PBEsol calculations performed in the unnamed code provide the density, band gap, lattice parameter a and degree of spin polarisation near the Fermi level of the 9 crystals with the cubic perovskite structure collected here. The band gaps obtained here with PBEsol are expected to be smaller than measured ones, as is usual for this method.

```
crystal	density (g/cm³)	band gap (eV)	a (Å)	degree of spin polarisation (%)
LaCoO3	7.56	0.000	3.78	79
RuPbO3	9.76	0.000	3.93	1
PaBaO3	7.90	0.000	4.44	85
KCoF3	3.93	0.000	4.03	100
CaNiF3	3.92	0.000	4.04	80
CaRuO3	5.43	0.000	3.87	8
BaMnO3	6.83	0.000	3.88	100
RuBiO3	9.82	0.000	3.93	37
VAlO3	4.53	0.000	3.59	100
```

The lattice parameter a shows no systematic dependence on the degree of spin polarisation near the Fermi level for these crystals.